What the table holds is the band gap and mean nearest-neighbour distance of 8 crystals of two elements, and every value comes from a rev-vdW-DF2 calculation run in VASP.

| crystal | band gap (eV) | mean nearest-neighbour distance (Å) |
|---|---|---|
| BeSe (zinc blende) | 2.63 | 2.2362 |
| BeS (zinc blende) | 3.11 | 2.1058 |
| RuS2 (CdI2 type) | 0.00 | 2.3685 |
| WS3 (P-42_1m) | 0.66 | 2.1783 |
| GeS2 (CdI2 type) | 0.54 | 2.4259 |
| P4S5 (P2_1/m) | 2.07 | 2.1309 |
| TiTe2 (P6_3mc) | 0.00 | 2.7672 |
| NiRu5 (P-6m2) | 0.00 | 2.5936 |

On the whole, band gap and mean nearest-neighbour distance pull in opposite directions, in the sense that crystals whose band gap is larger mostly have a smaller mean nearest-neighbour distance. Not every pair fits. With 2.63 eV, BeSe has a larger band gap than WS3 (0.66 eV), and still its mean nearest-neighbour distance of 2.2362 Å is larger than that of WS3, 2.1783 Å.